# Densities of crystals of space group P4/mmm

The densities given here for 12 crystals of space group P4/mmm are results of PBE calculations carried out with the unnamed plane-wave code. Unlike the other values, the mean atomic mass is obtained from the formula alone.

| crystal | mean atomic mass (u) | density (g/cm³) |
|---|---|---|
| W7Si | 164.37 | 17.41 |
| Mo | 95.95 | 8.63 |
| MnInCu | 77.77 | 5.67 |
| CsGaB | 71.15 | 2.81 |
| Sn3P4 | 68.58 | 5.04 |
| Zr2NbN3 | 52.90 | 5.19 |
| In3B2H3 | 46.14 | 4.97 |
| Cl | 35.45 | 1.91 |
| Na2Al2O | 23.19 | 1.76 |
| CaH | 20.54 | 1.56 |
| Al2BN3 | 17.80 | 2.55 |
| LiH3 | 2.49 | 0.36 |

The density ranges from 0.36 g/cm³ for LiH3 to 17.41 g/cm³ for W7Si. Where the mean atomic mass is higher, the density is usually higher too. This does not hold for CsGaB and Zr2NbN3. The mean atomic mass of CsGaB is higher, 71.15 u against 52.90 u, while its density is lower, 2.81 g/cm³ against 5.19 g/cm³. The atoms of CsGaB occupy more volume than those of Zr2NbN3 (42.01 Å³ against 16.91 Å³). This is why CsGaB is the less dense crystal, even though its atoms are heavier. A further exception is found for Na2Al2O and Al2BN3: the mean atomic mass of Na2Al2O is higher (23.19 u against 17.80 u), yet its density is lower than that of Al2BN3 (1.76 g/cm³ against 2.55 g/cm³). Na2Al2O is less dense than Al2BN3 even though its atoms are heavier. This is explained by the volume per atom, which is 21.93 Å³ for Na2Al2O and 11.60 Å³ for Al2BN3.